Listed below are 19 point defects in crystals that contain iodine together with their maximum gap near the Fermi level and maximum atomic spin moment. All values were obtained from PBEsol calculations performed in GPAW.

```
crystal      crystal structure                                                               defect  max. gap near the Fermi level (eV)  max. spin moment of an atom (μB)
BaIBr                        –                                   I vacancy, sheet, cell of 35 atoms                               3.381                             0.025
NaI                     I4/mmm  Hg-doped, −1.2% biaxial strain in the (001) plane, cell of 32 atoms                               1.849                             0.268
Cs2ZrI6                  Fm-3m                                                               25% Ba                               1.842                             0.322
KI                        Immm                   6.25% Te, −2.25% biaxial strain in the (110) plane                               2.930                             0.338
Cs2Mg2I3Br3              P-6m2                                           Ag-doped, cell of 30 atoms                               3.140                             0.183
CsICl2                    R-3m                                           Se-doped, cell of 32 atoms                               1.510                             0.302
LiI                   wurtzite                                            S-doped, cell of 36 atoms                               3.977                             0.346
Cs3RbI2Br2                R-3m                                          I vacancy, cell of 31 atoms                               3.276                             0.006
Li4PbSe2I2              P4/mmm                                  Pb-on-Se antisite, cell of 36 atoms                               0.442                             0.326
KIF4                    I4/mcm                                           Se-doped, cell of 24 atoms                               1.668                             0.366
CsI                  rock salt                                           Se-doped, cell of 32 atoms                               3.224                             0.344
CdI2                         –                                                      14.3% Al, sheet                               1.978                             0.241
BaNa4S2I2               P4/mmm                                                             12.5% Te                               2.035                             0.163
Sr2IN                     R-3m                                            C-doped, cell of 28 atoms                               0.951                             0.201
SrLi4Se2I2              P4/mmm                            I vacancy (8-fold site), cell of 35 atoms                               1.601                             0.008
ZrPI                         –                            Zr-on-I antisite, sheet, cell of 36 atoms                               0.688                             0.316
Rb2IBr                  P4/mmm                                            S-doped, cell of 32 atoms                               3.441                             0.421
Cs2RbI3                 I4/mmm                                         Cs vacancy, cell of 29 atoms                               3.901                             0.060
RbKIBr                  P4/mmm                                          I vacancy, cell of 31 atoms                               3.260                             0.008
```

Of the crystals listed, S-doped LiI has the largest maximum gap near the Fermi level (3.977 eV) and the Pb-on-Se antisite in Li4PbSe2I2 the smallest (0.442 eV). Within the present data, the maximum atomic spin moment gives little indication of the maximum gap near the Fermi level. The 4 crystals that contain rubidium have a mean maximum gap near the Fermi level of 3.470 eV, compared with 2.081 eV for the others.